# Calculated substitution energy, change in volume per atom and distance to the site's neighbours of carbon-doped crystals

For this entry we calculated the substitution energy, change in volume per atom and distance to the site's neighbours of 8 carbon-doped crystals, using PET-OMat-S as implemented in UPET 0.3.1.

| crystal | crystal structure | defect | substitution energy (eV) | change in volume (%) | mean distance to neighbours (Å) |
|---|---|---|---|---|---|
| Co | fcc | C-doped, cell of 27 atoms | 2.1 | 0.3 | 2.561 |
| TaNbN2 | P-6m2 | C-doped, cell of 36 atoms | 1.0 | 0.2 | 2.212 |
| LaTaN2O | Fmmm | C-doped, cell of 30 atoms | 3.3 | 0.6 | 2.104 |
| Si3Ge4Sn | Amm2 | C-doped, cell of 32 atoms | 0.9 | -4.2 | 2.103 |
| V3Ga3N8 | Pm | C-doped, cell of 28 atoms | 3.1 | 0.5 | 1.916 |
| Si2Ge | Cm | C-doped, cell of 36 atoms | 1.3 | -3.8 | 2.017 |
| GeSn2N4 | Pm | C-doped, cell of 28 atoms | 2.7 | -1.6 | 2.106 |
| Si | diamond | C-doped, cell of 54 atoms | 1.5 | -2.2 | 2.039 |

The change in volume per atom and the substitution energy mostly rise together here, with a few crystals out of step. Take C-doped TaNbN2 (change in volume per atom 0.2 %, substitution energy 1.0 eV) and C-doped Si (change in volume per atom -2.2 %, substitution energy 1.5 eV). The first has the larger change in volume per atom, but its substitution energy is lower, which goes against the trend. The 3 crystals that contain silicon have a mean substitution energy of 1.2 eV. The others average 2.4 eV. Keep in mind that the defects are neutral and that their energies assume atoms are exchanged with the pure elements.